The table lists the distance to the site's neighbours and change in volume per atom of 17 point defects in crystals that contain oxygen, calculated with PBEsol in VASP.

| crystal | crystal structure | defect | mean distance to neighbours (Å) | change in volume (%) |
|---|---|---|---|---|
| LiHC2O2 | P-1 | Ge-doped, cell of 36 atoms | 1.5228 | 4.6 |
| KAlGeO4 | P31c | 25% Si | 1.6389 | −0.8 |
| Ba2MnMoO6 | Fm-3m | 16.7% N | 1.8971 | 1.5 |
| CsCuO2 | Cmcm | 12.5% Zn | 1.9035 | 0.7 |
| MgZnCdO3 | Cm | Fe-doped, cell of 36 atoms | 1.9172 | 0.3 |
| SiGe2SnO8 | Imm2 | 25% B | 1.9185 | 0.3 |
| CaZn2O3 | P3m1 | Ga-doped, cell of 24 atoms | 1.9219 | 1.1 |
| SiO2 | P3_121 | 16.7% Sb | 1.9885 | 5.9 |
| Al3InO6 | Cm | 8.33% N | 2.0542 | 1.2 |
| Sr2HfSnO6 | I4/m | In-doped, cell of 40 atoms | 2.1237 | 0.9 |
| LaYAl2O6 | R32 | Cd-doped, cell of 40 atoms | 2.1524 | 4.4 |
| Si2SnO6 | C2 | P-doped, cell of 36 atoms | 2.2130 | 3.3 |
| YTaO4 | P2_1 | 12.5% F | 2.2239 | 3.1 |
| Ca3SiO | Imma | 25% N | 2.3198 | 1.1 |
| Zn2CdO3 | R3 | P-doped, cell of 24 atoms | 2.3208 | 4.6 |
| NaCaSiHO4 | P2_1 | Li-doped, cell of 32 atoms | 2.3429 | −1.5 |
| CsO2 | I4/mmm | K-doped, cell of 24 atoms | 2.9091 | −3.3 |

No systematic trend connects the change in volume per atom with the distance to the site's neighbours in the table.